Crystals that contain lithium and their formation energy and Fermi velocity

Below you will find 13 crystals that contain lithium. Their formation energy and Fermi velocity were computed with PBEsol in GPAW 26.7.0. The mean atomic mass in the table is not a calculated result. It follows directly from the formula.

<table>
<tr><th>crystal</th><th>structure</th><th>formation energy (eV/atom)</th><th>mean Fermi velocity (×10⁵ m/s)</th><th>mean atomic mass (u)</th></tr>
<tr><td>LiTlCuAu</td><td>F-43m</td><td>-0.18</td><td>11.755</td><td>118.0</td></tr>
<tr><td>LiPd2Sn</td><td>Heusler</td><td>-0.66</td><td>8.628</td><td>84.6</td></tr>
<tr><td>Li2AgAu</td><td>Heusler</td><td>-0.36</td><td>9.785</td><td>79.7</td></tr>
<tr><td>LiMgHg</td><td>half-Heusler</td><td>-0.07</td><td>9.059</td><td>77.3</td></tr>
<tr><td>LiPd2Ge</td><td>Heusler</td><td>-0.61</td><td>7.159</td><td>73.1</td></tr>
<tr><td>LiGaPd2</td><td>Heusler</td><td>-0.70</td><td>6.322</td><td>72.4</td></tr>
<tr><td>LiZn2Ag</td><td>Heusler</td><td>-0.17</td><td>12.519</td><td>61.4</td></tr>
<tr><td>Li2CdGe</td><td>P-6m2</td><td>0.15</td><td>8.021</td><td>49.7</td></tr>
<tr><td>CaLiZn2</td><td>F-43m</td><td>-0.12</td><td>4.434</td><td>44.4</td></tr>
<tr><td>Li2Pd</td><td>P6/mmm</td><td>-0.32</td><td>8.347</td><td>40.1</td></tr>
<tr><td>LiGa</td><td>Fd-3m</td><td>-0.33</td><td>5.398</td><td>38.3</td></tr>
<tr><td>LiSi2</td><td>CdI2 type</td><td>0.04</td><td>5.617</td><td>21.0</td></tr>
<tr><td>LiSi</td><td>Fd-3m</td><td>0.04</td><td>6.537</td><td>17.5</td></tr>
</table>

LiZn2Ag comes out on top in Fermi velocity, at 12.519 ×10⁵ m/s, while CaLiZn2 sits at the bottom with 4.434 ×10⁵ m/s. Crystals with a higher mean atomic mass tend to have a higher Fermi velocity as well, though not in every case. An example that breaks the pattern: LiPd2Sn (mean atomic mass 84.6 u, Fermi velocity 8.628 ×10⁵ m/s) and LiZn2Ag (mean atomic mass 61.4 u, Fermi velocity 12.519 ×10⁵ m/s). Although the mean atomic mass of LiPd2Sn is higher, its Fermi velocity is lower. We see the same kind of exception with LiGaPd2 and Li2Pd. With 72.4 u, LiGaPd2 has a higher mean atomic mass than Li2Pd at 40.1 u, but LiGaPd2 has a Fermi velocity of 6.322 ×10⁵ m/s, which is lower than the 8.347 ×10⁵ m/s found for Li2Pd.